**Calculated values of band gaps: crystals of space group R3m**

Listed here are 9 crystals of space group R3m together with their band gaps, as calculated in PySCF 2.15.1 at the PBEsol+D3 level. These calculations start from structures that had already been relaxed with PBEsol. The mean atomic mass given for each crystal follows from its formula alone.

```
crystal,mean atomic mass (u),band gap (eV)
B12SbP,20.18,2.566
K4ZnAsP,46.81,0.876
AlBSbAs,58.62,0.599
Zn2SeS,60.45,1.357
AlBBiAs,80.42,0.434
In2AsP,83.88,0.000
HgCdSe2,117.74,0.000
HgCdTe2,142.05,0.000
BiSb,165.37,0.000
```

The 3 crystals that contain boron have a mean band gap of 1.200 eV. For the remainder the mean is 0.372 eV. Crystals with a larger band gap generally have a lower mean atomic mass, though not without exception. Zn2SeS does not follow this pattern: its band gap is larger than that of K4ZnAsP (1.357 eV against 0.876 eV), yet its mean atomic mass is higher (60.45 u against 46.81 u).

With PBEsol+D3, calculated band gaps typically fall short of the measured ones.